Using CP2K 2026.2 with LDA, we calculated the work function and density of states near the Fermi level of 12 films with (111) faces. Here are the numbers. Before these calculations, all structures were relaxed with PBEsol.

| crystal | crystal structure | film | work function (eV) | DOS within 0.2 eV of the Fermi level (states/eV per atom) |
|---|---|---|---|---|
| Co(111) | fcc | 12.0 Å | 4.9 | 0.93 |
| CoSi2(111) | fluorite | 6.1 Å | 5.3 | 0.56 |
| MnCr6(111) | – | 11 Å, Mn at the surface | 3.8 | 0.85 |
| Fe3Ni(111) | Cu3Au type | 6.0 Å | 4.8 | 1.19 |
| Fe3Ge(111) | Cu3Au type | 8.3 Å | 4.6 | 0.72 |
| AlFe3(111) | Cu3Au type | 4.2 Å | 4.9 | 1.11 |
| Cr(111) | – | 11 Å, Cr at the surface | 3.6 | 1.01 |
| Sc3In(111) | Cu3Au type | 10.3 Å | 4.0 | 1.80 |
| MnNi3(111) | Cu3Au type | 8.1 Å | 4.9 | 1.12 |
| NiSi2(111) | fluorite | 15.6 Å | 4.7 | 0.32 |
| FeNi3(111) | Cu3Au type | 4.0 Å | 5.1 | 1.22 |
| LaIn3(111) | Cu3Au type | 5.4 Å | 3.7 | 0.54 |

In this table there is no clear relation between the density of states near the Fermi level and the work function. If we take only the 4 crystals that contain nickel, the mean work function is 4.9 eV. For the rest it is 4.3 eV.